## Computed values of ionisation energy and minimum direct gap for films with (11-20) faces

The following table gives the calculated ionisation energy and minimum direct gap of 14 films with (11-20) faces. The calculations were carried out with rSCAN in VASP 6.6.1. Relaxation of the crystal structures had been carried out with PBE before the present calculations were made.

```json
[
  {"crystal": "AlP(11-20)", "crystal structure": "wurtzite", "film": "3.9 Å", "ionisation energy (eV)": 6.27, "minimum direct gap (eV)": 2.74},
  {"crystal": "Al5As3P2(11-20)", "crystal structure": "R3m", "film": "6.0 Å", "ionisation energy (eV)": 5.70, "minimum direct gap (eV)": 0.60},
  {"crystal": "Mg5Se2S3(11-20)", "crystal structure": "R3m", "film": "6.2 Å", "ionisation energy (eV)": 6.35, "minimum direct gap (eV)": 3.37},
  {"crystal": "Ge2SnTe2Se(11-20)", "crystal structure": "P3m1", "film": "8.5 Å", "ionisation energy (eV)": 4.99, "minimum direct gap (eV)": 0.99},
  {"crystal": "Al3Ga2As5(11-20)", "crystal structure": "R3m", "film": "8.1 Å", "ionisation energy (eV)": 5.52, "minimum direct gap (eV)": 1.78},
  {"crystal": "HgCdTe2(11-20)", "crystal structure": "R3m", "film": "7.1 Å", "ionisation energy (eV)": 5.39, "minimum direct gap (eV)": 1.25},
  {"crystal": "SiPbC2(11-20)", "crystal structure": "P3m1", "film": "3.4 Å", "ionisation energy (eV)": 5.02, "minimum direct gap (eV)": 0.92},
  {"crystal": "BeSe(11-20)", "crystal structure": "wurtzite", "film": "7.3 Å", "ionisation energy (eV)": 6.55, "minimum direct gap (eV)": 3.69},
  {"crystal": "Li2NbSbO6(11-20)", "crystal structure": "R-3", "film": "10.4 Å", "ionisation energy (eV)": 7.56, "minimum direct gap (eV)": 2.50},
  {"crystal": "GaAlN2(11-20)", "crystal structure": "R3m", "film": "6.3 Å", "ionisation energy (eV)": 6.04, "minimum direct gap (eV)": 2.45},
  {"crystal": "ZnBeO2(11-20)", "crystal structure": "P3m1", "film": "4.5 Å", "ionisation energy (eV)": 6.52, "minimum direct gap (eV)": 3.12},
  {"crystal": "BiSb(11-20)", "crystal structure": "R3m", "film": "11.2 Å", "ionisation energy (eV)": 4.64, "minimum direct gap (eV)": 0.38},
  {"crystal": "SrMg2N2(11-20)", "crystal structure": "P-3m1", "film": "3.6 Å", "ionisation energy (eV)": 3.27, "minimum direct gap (eV)": 0.71},
  {"crystal": "AlGaPN(11-20)", "crystal structure": "P3m1", "film": "5.3 Å", "ionisation energy (eV)": 5.72, "minimum direct gap (eV)": 1.47}
]
```

The ionisation energy tends to be higher where the minimum direct gap is larger. Comparison of Mg5Se2S3(11-20) with Li2NbSbO6(11-20) shows a departure from this pattern. The minimum direct gap of Mg5Se2S3(11-20) is larger (3.37 eV compared with 2.50 eV), whereas its ionisation energy is lower (6.35 eV compared with 7.56 eV).